Tabulated defect formation energy, gap between filled and empty levels and maximum atomic spin moment of point defects in crystals that contain molybdenum

For 8 point defects in crystals that contain molybdenum, the defect formation energy, gap between filled and empty levels and maximum atomic spin moment were calculated with rVV10 in VASP. The results are given in the following table.

```
crystal    crystal structure                                             defect  defect formation energy (eV)  gap between filled and empty levels (eV)  max. spin moment of an atom (μB)
WMo3Te8                P-6m2         Te vacancy (site 2 of 4), cell of 35 atoms                           2.0                                      0.36                              0.52
MoTeS                   P3m1          S vacancy (site 3 of 4), cell of 35 atoms                           3.2                                      0.00                              0.52
Mo2TeSeS2               P3m1                Mo-on-Te antisite, cell of 24 atoms                           3.5                                      0.00                              1.42
WMoTe2S2               P-6m2                 W-on-Te antisite, cell of 24 atoms                           3.9                                      0.00                              0.00
WMoSe4                 P-6m2  Mo-on-Se antisite (next to 3 W), cell of 24 atoms                           4.7                                      0.00                              1.50
W3MoTeSe7                 Cm  Mo-on-Se antisite (site 3 of 7), cell of 24 atoms                           4.7                                      0.00                              1.51
WMoSe3S               Pmn2_1                 Mo-on-S antisite, cell of 24 atoms                           5.3                                      0.00                              1.55
MoCl3                   C2/m                  Mo interstitial, cell of 33 atoms                           7.6                                      0.12                              1.55
```

A tendency is apparent: where the defect formation energy is higher, the maximum atomic spin moment is usually larger as well. This does not hold for the W-on-Te antisite in WMoTe2S2 and the Te vacancy in WMo3Te8. The defect formation energy is 3.9 eV for the W-on-Te antisite in WMoTe2S2 and 2.0 eV for the Te vacancy in WMo3Te8, whereas the maximum atomic spin moment is 0.00 μB for the W-on-Te antisite in WMoTe2S2 and 0.52 μB for the Te vacancy in WMo3Te8, so that the maximum atomic spin moment of the W-on-Te antisite in WMoTe2S2 is smaller. The highest defect formation energy in the table belongs to the Mo interstitial in MoCl3 (7.6 eV). The lowest belongs to the Te vacancy in WMo3Te8 (2.0 eV).